### Calculated electron affinity, mean nearest-neighbour distance, surface energy and minimum direct gap of films that contain tellurium

Calculations with r2SCAN in the unnamed plane-wave code yield the electron affinity, mean nearest-neighbour distance, surface energy and minimum direct gap of 10 films that contain tellurium, which the table collects.

| crystal | crystal structure | film | electron affinity (eV) | mean nearest-neighbour distance (Å) | surface energy (J/m²) | minimum direct gap (eV) |
|---|---|---|---|---|---|---|
| Sr5TeSe4(001) | I4/m | 6.3 Å | 1.9 | 3.099 | 0.37 | 2.9 |
| Zn4HgTe2Se3(11-20) | R3m | 6.2 Å | 3.7 | 2.487 | 0.27 | 1.9 |
| CdPb4Te5(110) | I4/m | 14.2 Å | 3.7 | 3.002 | 0.27 | 1.1 |
| MgCdTe2(11-20) | P3m1 | 11.4 Å | 3.4 | 2.771 | 0.30 | 2.4 |
| Cd2Hg2Te3Se(11-20) | R3m | 11.6 Å | 4.5 | 2.733 | 0.21 | 0.9 |
| Cd5TeSeS3(11-20) | R3m | 6.4 Å | 3.9 | 2.543 | 0.38 | 2.0 |
| HfTe2(001) | Fd-3m | 5.6 Å | 4.5 | 2.768 | 0.38 | 1.1 |
| Cd4HgTe4Se(010) | Imm2 | 11.4 Å | 4.3 | 2.741 | 0.29 | 1.1 |
| ZrGeTe4(110) | Cmc2_1 | 3.9 Å | 3.8 | 2.684 | 0.36 | 1.5 |
| Zn2BeTeSe2(11-20) | P3m1 | 8.0 Å | 3.3 | 2.328 | 0.41 | 2.6 |

On the whole, a larger minimum direct gap goes with a smaller electron affinity. Cd5TeSeS3(11-20) and CdPb4Te5(110) go against this tendency: Cd5TeSeS3(11-20) has the larger minimum direct gap of the two (2.0 eV against 1.1 eV), yet its electron affinity, 3.9 eV, is larger than that of CdPb4Te5(110), 3.7 eV.